I calculated the volumes per atom of 11 crystals of space group P-6m2 with PBE, using the unnamed code, and collected the results in the following table. The mean atomic mass was not calculated in the runs. It was worked out from the chemical formula.

| crystal | volume per atom (Å³) | mean atomic mass (u) |
|---|---|---|
| SiGe4 | 18.5 | 63.72 |
| Co2Ru3 | 12.7 | 84.22 |
| ZrTa3N4 | 11.3 | 86.26 |
| LiBBr4 | 35.5 | 56.23 |
| Ru3B2 | 11.2 | 64.97 |
| Ca2Se | 33.5 | 53.04 |
| Be3Te | 17.5 | 38.66 |
| B3C2 | 9.6 | 11.29 |
| CoRu3 | 13.2 | 90.54 |
| HfTi2Si2 | 24.1 | 66.08 |
| AlH4 | 9.1 | 6.20 |

At the top end, the volume per atom of LiBBr4 was 35.5 Å³. At the bottom end was AlH4, with a volume per atom of 9.1 Å³. No clear relation between mean atomic mass and volume per atom could be seen in this table. Ru3B2 and HfTi2Si2 had almost the same mean atomic mass (64.97 u and 66.08 u), but their volume per atom differed clearly, at 11.2 Å³ and 24.1 Å³.